## Gap between filled and empty levels, outward shift of the neighbours and defect formation energy for a set of point defects in crystals that contain phosphorus

For this exercise we computed the gap between filled and empty levels, outward shift of the neighbours and defect formation energy of 8 point defects in crystals that contain phosphorus with r2SCAN, using VASP, and collected the results in the following table.

```
crystal     crystal structure                                                           defect  gap between filled and empty levels (eV)  mean outward shift of neighbours (Å)  defect formation energy (eV)
Ga5SbAsP3                 R3m                        P vacancy (site 2 of 3), cell of 29 atoms                                     0.000                                 -0.18                          3.78
AlGaAsP                  Pmm2                              Ga-on-As antisite, cell of 32 atoms                                     0.000                                  0.02                          3.06
K2PO3F                   Pnma                        K vacancy (8-fold site), cell of 27 atoms                                     0.000                                  0.08                          5.16
Al4SbAs2P                Pmm2  P-on-Al antisite (next to 2 As, 1 P and 1 Sb), cell of 32 atoms                                     0.329                                  0.06                          2.96
B12AsP                    R3m                        B vacancy (site 3 of 4), cell of 55 atoms                                     0.580                                  0.04                          5.12
Al3Ga2Sb4P                R3m       Sb-on-Al antisite (next to 3 P and 1 Sb), cell of 30 atoms                                     0.733                                  0.24                          1.37
Al5InAs5P                  Cm                In-on-Al antisite (site 3 of 5), cell of 36 atoms                                     1.617                                  0.14                          0.57
Al4As3P                  Pmm2                               As-on-P antisite, cell of 32 atoms                                     1.685                                  0.06                          0.21
```

The 5 crystals that contain aluminium have a mean gap between filled and empty levels of 0.873 eV, while the others average 0.193 eV. There is a general tendency in the table for the gap between filled and empty levels to decrease as the defect formation energy increases. Contrary to this tendency, the B vacancy in B12AsP has a higher defect formation energy than the Ga-on-As antisite in AlGaAsP (5.12 eV against 3.06 eV), while its gap between filled and empty levels is larger (0.580 eV against 0.000 eV). We treat every defect as neutral and compute its energy for atoms exchanged with the pure elements.